# Sheets that contain antimony, calculated electron affinity, band gap and ionisation energy

Below are the electron affinity, band gap and ionisation energy of 10 sheets that contain antimony, as calculated using LDA in VASP. Before these calculations, all structures had been relaxed using PBE+D3(BJ).

| crystal | form | electron affinity (eV) | band gap (eV) | ionisation energy (eV) |
|---|---|---|---|---|
| Sb2Te3 | single layer | 4.317 | 0.7 | 5.040 |
| BiSbTe3 | 2 layers | 4.653 | 0.4 | 5.056 |
| BiSbTe2Se | 2 layers | 4.801 | 0.4 | 5.173 |
| Sb2Se3 | 4 layers | 4.555 | 0.7 | 5.223 |
| GaSbTeSe2 | 2 layers | 4.992 | 0.0 | 5.248 |
| ScSbTe3 | single layer | 5.071 | 0.4 | 5.441 |
| Sb2S3 | 3 layers | 4.508 | 1.1 | 5.592 |
| BiSbS3 | 2 layers | 5.497 | 0.5 | 6.044 |
| BiSbS2I2 | 2 layers | 4.875 | 1.5 | 6.385 |
| BiSbN2F2 | 2 layers | 5.129 | 1.7 | 6.839 |

Crystals whose electron affinity is larger mostly show a higher ionisation energy as well. This does not hold for every pair. BiSbTe2Se has the larger electron affinity (4.801 eV against 4.508 eV for Sb2S3), yet its ionisation energy is lower: 5.173 eV against 5.592 eV.

ScSbTe3 and BiSbS2I2 are a further exception: ScSbTe3 has the larger electron affinity (5.071 eV against 4.875 eV), yet its ionisation energy, at 5.441 eV, is lower than that of BiSbS2I2 at 6.385 eV. For ionisation energy, the extremes are BiSbN2F2 at 6.839 eV and Sb2Te3 at 5.040 eV, the former being the highest and the latter the lowest in the table.